### Computed density of states near the Fermi level, maximum shift of a host atom and defect formation energy of point defects in crystals that contain molybdenum

The table lists density of states near the Fermi level, maximum shift of a host atom and defect formation energy for 12 point defects in crystals that contain molybdenum. We compute every value with PBE, running Quantum ESPRESSO 7.5.

| crystal | crystal structure | defect | DOS within 0.4 eV of the Fermi level (states/eV per atom) | max. shift of a host atom (Å) | defect formation energy (eV) |
|---|---|---|---|---|---|
| WMoSi3Ge | P4mm | Mo vacancy, cell of 23 atoms | 0.2 | 0.083 | 3.3 |
| WMoN2 | P3m1 | Mo-on-W antisite (site 1 of 2), −2% biaxial strain in the (0001) plane, cell of 32 atoms | 0.4 | 0.013 | -0.4 |
| HfTi2MoC4 | P2/m | Hf-on-Mo antisite, cell of 32 atoms | 0.3 | 0.054 | -1.6 |
| NbMoCN | P3m1 | N vacancy, cell of 35 atoms | 0.4 | 0.109 | 2.7 |
| Mo3B2 | P4/mbm | Mo vacancy (12-fold site), cell of 29 atoms | 0.5 | 0.066 | 1.4 |
| GaMo6Sb | Pm-3 | Mo-on-Ga antisite, cell of 32 atoms | 0.6 | 0.025 | 1.5 |
| MoGe2 | I4/mmm | Ge vacancy, cell of 26 atoms | 0.4 | 0.323 | 1.8 |
| WMo3N4 | P-6m2 | N vacancy (next to 6 Mo), cell of 31 atoms | 0.4 | 0.066 | 1.3 |
| W2MoSi6 | Fmmm | Si vacancy (next to 3 Mo, 5 Si and 2 W), cell of 26 atoms | 0.3 | 0.125 | 2.7 |
| TaWMoN3 | P3m1 | Ta vacancy, cell of 23 atoms | 0.4 | 0.102 | 0.6 |
| TiNb2Mo2N5 | P3m1 | Nb vacancy (site 1 of 2), cell of 39 atoms | 0.4 | 0.323 | 2.6 |
| MoC | WC type | B interstitial, cell of 37 atoms | 0.2 | 0.061 | 0.4 |

The table shows a clear tendency. Crystals whose defect formation energy is higher mostly have a maximum shift of a host atom that is larger too. Take the Mo vacancy in WMoSi3Ge and the Ge vacancy in MoGe2. The defect formation energy of the Mo vacancy in WMoSi3Ge is higher, 3.3 eV against 1.8 eV, but its maximum shift of a host atom, 0.083 Å, is smaller than that of the Ge vacancy in MoGe2, 0.323 Å. The same thing happens with the Mo-on-Ga antisite in GaMo6Sb and the Ta vacancy in TaWMoN3. Going from the Ta vacancy in TaWMoN3 to the Mo-on-Ga antisite in GaMo6Sb, the defect formation energy rises from 0.6 eV to 1.5 eV, and still the maximum shift of a host atom of the Mo-on-Ga antisite in GaMo6Sb, at 0.025 Å, is smaller than the 0.102 Å of the Ta vacancy in TaWMoN3.

These are neutral defects, and the energies assume atoms are exchanged with the pure elements.